### Crystals of space group Ccce: density and lattice parameter a

Below are calculated values of density and lattice parameter a for 19 crystals of space group Ccce. The calculations used PBEsol in the unnamed plane-wave code. The mean atomic mass needs no calculation. The formula fixes it.

```
crystal	density (g/cm³)	mean atomic mass (u)	a (Å)
Al4Pt	5.786	60.6	5.4519
NiSn4	7.983	106.7	6.2475
AuPb4	12.066	205.2	6.9003
AuBi4	11.801	206.6	6.6126
Al4Cu	3.445	34.3	5.5219
CuSi4	4.096	35.2	5.4154
Sr3Ir2O7	8.084	63.3	5.4692
AuGe4	8.673	97.5	5.9870
PdSi4	4.838	43.8	5.5937
In4Ni	7.845	103.6	6.1024
Al4Co	3.428	33.4	5.4456
AuSi4	6.429	61.9	5.5903
Al4Au	5.650	61.0	5.5211
Al4Pd	4.137	42.9	5.4081
PtSn4	9.492	134.0	6.4261
AuSn4	8.959	134.4	6.4904
PdSn4	8.195	116.3	6.4282
Bi2SeO6	7.929	65.9	5.7065
ZnAl4	3.299	34.7	5.6308
```

Where the mean atomic mass is higher, the lattice parameter a is mostly larger too. Sr3Ir2O7 and ZnAl4 do not fit the tendency. The mean atomic mass is 63.3 u for Sr3Ir2O7 and 34.7 u for ZnAl4. The lattice parameter a is 5.4692 Å for Sr3Ir2O7 and 5.6308 Å for ZnAl4, so the lattice parameter a of Sr3Ir2O7 is smaller. The lattice parameter a ranges from 5.4081 Å for Al4Pd to 6.9003 Å for AuPb4. Along AuSi4 5.5903 Å, AuGe4 5.9870 Å, AuSn4 6.4904 Å, AuPb4 6.9003 Å, only one element changes, each time to the next one down its group. The lattice parameter a grows with each step. Split the table into the 4 crystals that contain tin and the rest. The mean lattice parameter a is 6.3980 Å for the first group and 5.7571 Å for the second.